### Sheets that contain tellurium and their calculated work function and density of states near the Fermi level

Below, work function and density of states near the Fermi level for 7 sheets that contain tellurium. All of it was calculated in VASP at the r2SCAN level. The crystal structures were relaxed beforehand with r2SCAN+D3(BJ), a different method from the one used here.

```
crystal             form  work function (eV)  DOS within 0.2 eV of the Fermi level (states/eV per atom)
HfTe2           3 layers                 4.8                                                      0.160
TiTe2           2 layers                 5.0                                                      0.395
In2Te3          2 layers                 5.5                                                      0.315
PtTe            4 layers                 4.7                                                      0.454
WTe2            2 layers                 4.6                                                      0.148
ZrHfTe2Se2  single layer                 5.0                                                      0.107
SnTeS           2 layers                 5.0                                                      0.254
```

Plot density of states near the Fermi level against work function for this set and you get a scatter without an obvious trend.